# Mean nearest-neighbour distance and work function across films with (0001) faces that contain gold

We calculate the mean nearest-neighbour distance and work function of 14 films with (0001) faces that contain gold with PBE, using GPAW, and collect the results in the table below.

| crystal | crystal structure | film | mean nearest-neighbour distance (Å) | work function (eV) |
|---|---|---|---|---|
| AgAuPt2(0001) | – | 7 Å, Pt at the surface | 2.868 | 5.72 |
| AgAu2(0001) | – | 7 Å, Au at the surface | 2.931 | 5.03 |
| Ag3Au2(0001) | – | 12 Å, Au at the surface | 2.917 | 4.98 |
| CuAu2(0001) | P-3m1 | 6.7 Å | 2.686 | 4.92 |
| Cu2AgAu(0001) | – | 7 Å, Cu at the surface | 2.734 | 4.78 |
| Ag3Au(0001) | – | 7 Å, Ag at the surface | 2.921 | 4.63 |
| Mg7Au3Hg2(0001) | – | 13 Å, Hg at the surface | 2.778 | 4.18 |
| Mg2AlAu(0001) | – | 8 Å, Al at the surface | 2.737 | 4.16 |
| Mg7In2Au3(0001) | – | 13 Å, In at the surface | 2.798 | 4.15 |
| Mg7Ag2Au3(0001) | – | 13 Å, Ag at the surface | 2.707 | 4.02 |
| In2AgAu(0001) | – | 7 Å, In at the surface | 2.925 | 3.98 |
| Mg2MnAu(0001) | – | 8 Å, Mn at the surface | 2.708 | 3.66 |
| Mg3Au(0001) | P6_3/mmc | 17.1 Å | 2.768 | 3.29 |
| Mg2ScAu(0001) | – | 8 Å, Sc at the surface | 2.824 | 2.48 |

No consistent trend links the work function to the mean nearest-neighbour distance among the crystals listed.